Below are the basal-plane Drude plasma energy, c-axis product of resistivity and mean free path and mean nearest-neighbour distance of 12 crystals that contain tungsten. None of these values is measured: each was calculated with r2SCAN, using the unnamed plane-wave code.

<table>
<tr><th>crystal</th><th>basal-plane Drude plasma energy (eV)</th><th>c-axis product of resistivity and mean free path (×10⁻¹⁶ Ω m²)</th><th>mean nearest-neighbour distance (Å)</th></tr>
<tr><td>Ta3W (P4/mmm)</td><td>8.043</td><td>6.3</td><td>2.81</td></tr>
<tr><td>TaVWC2 (R3m)</td><td>5.162</td><td>6.4</td><td>2.12</td></tr>
<tr><td>TiWMoC2 (R3m)</td><td>3.725</td><td>8.4</td><td>2.12</td></tr>
<tr><td>CuW (P4/mmm)</td><td>7.977</td><td>9.2</td><td>2.65</td></tr>
<tr><td>Pt2WMo (P4/mmm)</td><td>6.686</td><td>10.3</td><td>2.72</td></tr>
<tr><td>TaW (P4/mmm)</td><td>7.191</td><td>10.7</td><td>2.78</td></tr>
<tr><td>AlRu3W2 (P4/mmm)</td><td>7.095</td><td>13.7</td><td>2.63</td></tr>
<tr><td>Ti2NiW (P4/mmm)</td><td>5.293</td><td>14.5</td><td>2.66</td></tr>
<tr><td>ZrWC2 (P-6m2)</td><td>2.862</td><td>16.7</td><td>2.22</td></tr>
<tr><td>WSiC2 (P3m1)</td><td>3.836</td><td>19.3</td><td>1.93</td></tr>
<tr><td>WMoGe4 (P4/mmm)</td><td>2.227</td><td>35.9</td><td>2.67</td></tr>
<tr><td>TiWSi (P3m1)</td><td>2.370</td><td>45.9</td><td>2.55</td></tr>
</table>

If the crystals are compared in pairs, the one with the higher basal-plane Drude plasma energy usually has the smaller c-axis product of resistivity and mean free path. The trend does not hold everywhere. Compare TaW and TaVWC2, with a basal-plane Drude plasma energy of 7.191 eV and 5.162 eV respectively. Although TaW has the higher basal-plane Drude plasma energy, its c-axis product of resistivity and mean free path of 10.7 ×10⁻¹⁶ Ω m² is larger than the 6.4 ×10⁻¹⁶ Ω m² found for TaVWC2. At the top of the range for basal-plane Drude plasma energy is Ta3W, with 8.043 eV. At the bottom is WMoGe4, with 2.227 eV. Of the crystals in the table, 3 contain tantalum. Their mean basal-plane Drude plasma energy is 6.799 eV, whereas that of the rest is 4.675 eV.